Table of elastic constant C13, bulk modulus, maximum zone-centre phonon frequency without LO shift and elastic constant C44 for crystals of three elements

This step of the workflow collects the elastic constant C13, bulk modulus, maximum zone-centre phonon frequency without LO shift and elastic constant C44 of 14 crystals of three elements, each calculated with PET-OMAD-S using UPET.

| crystal | C13 (GPa) | bulk modulus (GPa) | max. phonon at Γ, no LO shift (cm⁻¹) | C44 (GPa) |
|---|---|---|---|---|
| Sc4InN5 (I4/m) | 113 | 197 | 550.34 | 143.41 |
| Zr3HfN4 (P-6m2) | 115 | 230 | 633.19 | 138.92 |
| NiRu2Mo (P-6m2) | 177 | 274 | 245.92 | 95.32 |
| NiPtRu2 (P-6m2) | 184 | 285 | 262.23 | 93.61 |
| Ti2TaAl5 (P4/mmm) | 70 | 112 | 328.72 | 89.44 |
| TaV4Si3 (I4/mcm) | 100 | 189 | 488.60 | 79.16 |
| GaPt6Bi (P4/mmm) | 167 | 197 | 182.55 | 49.02 |
| Cu5PdSn6 (P-3m1) | 63 | 88 | 231.73 | 48.00 |
| WGeC2 (P3m1) | 133 | 201 | 674.76 | 44.76 |
| YAlN2 (R3m) | 91 | 133 | 702.78 | 21.18 |
| Cd3SnTe4 (P4/mmm) | 24 | 49 | 127.14 | 15.34 |
| Ge5Sn2Pb3 (R3m) | 28 | 44 | 208.87 | 14.40 |
| NaHF2 (I4/mcm) | 13 | 37 | 1659.52 | 10.39 |
| RbInTe2 (I4/mcm) | 13 | 14 | 182.42 | 9.48 |

- Looking at the bulk modulus column, NiPtRu2 comes out on top with 285 GPa and RbInTe2 at the bottom with 14 GPa.
- As a general tendency, the bulk modulus and the elastic constant C13 rise together: crystals whose bulk modulus is higher usually have a higher elastic constant C13.
- This does not hold for Zr3HfN4 and GaPt6Bi. Although Zr3HfN4 has the higher bulk modulus of the two (230 GPa against 197 GPa), its elastic constant C13 is lower, at 115 GPa against 167 GPa.
- The 3 crystals that contain tin have a mean bulk modulus of 60 GPa, against 170 GPa for the rest.